Calculated formation energy, bulk modulus and elastic constant C13 for crystals that contain phosphorus

For 19 crystals that contain phosphorus the table gives formation energy, bulk modulus and elastic constant C13, each value calculated at the PET-MAD-S 1.6 level with UPET 0.3.1.

| crystal | structure | formation energy (eV/atom) | bulk modulus (GPa) | C13 (GPa) |
|---|---|---|---|---|
| SiPbP2 | P3m1 | -0.01 | 19 | 2.0 |
| Zr2Ge2PI | P4mm | -0.76 | 46 | 19.8 |
| Zn2SnPCl3 | P4/mmm | -0.68 | 54 | 23.7 |
| AlGaSbP | P3m1 | -0.30 | 60 | 30.1 |
| AlGa3Sb2P2 | P3m1 | -0.34 | 63 | 29.6 |
| Al5SbAs3P | R3m | -0.53 | 65 | 33.0 |
| AlGa2SbP2 | P3m1 | -0.43 | 67 | 34.5 |
| AlGaIn4P6 | P3m1 | -0.42 | 69 | 34.5 |
| Ga7As3P4 | R3 | -0.48 | 71 | 32.1 |
| AlGa2AsP2 | P3m1 | -0.56 | 74 | 34.7 |
| Al4GaP5 | I-4 | -0.69 | 80 | 58.5 |
| In2PN | P3m1 | -0.07 | 90 | 55.2 |
| GaBP2 | P3m1 | -0.23 | 112 | 43.4 |
| B4Sb2AsP | P-42m | 0.10 | 126 | 70.8 |
| B4Sb2AsP | P3m1 | 0.13 | 128 | 33.1 |
| Al3In3PN5 | P3m1 | -0.61 | 142 | 92.6 |
| TaNb6P7 | R-3m | -0.66 | 144 | 112.6 |
| Al4PN3 | P3m1 | -1.18 | 153 | 99.7 |
| AlB2PN2 | I-4m2 | -0.71 | 207 | 134.7 |

AlB2PN2 comes out with the highest bulk modulus in the table, 207 GPa, while SiPbP2 has the lowest, 19 GPa. There is a tendency here: where the bulk modulus is higher, the elastic constant C13 is usually higher too.

The tendency does not hold for every pair. B4Sb2AsP (P3m1) has the higher bulk modulus (128 GPa against 80 GPa for Al4GaP5), yet its elastic constant C13 of 33.1 GPa is lower than that of Al4GaP5, at 58.5 GPa. The 4 crystals that contain nitrogen have a mean bulk modulus of 148 GPa, while the others average 79 GPa.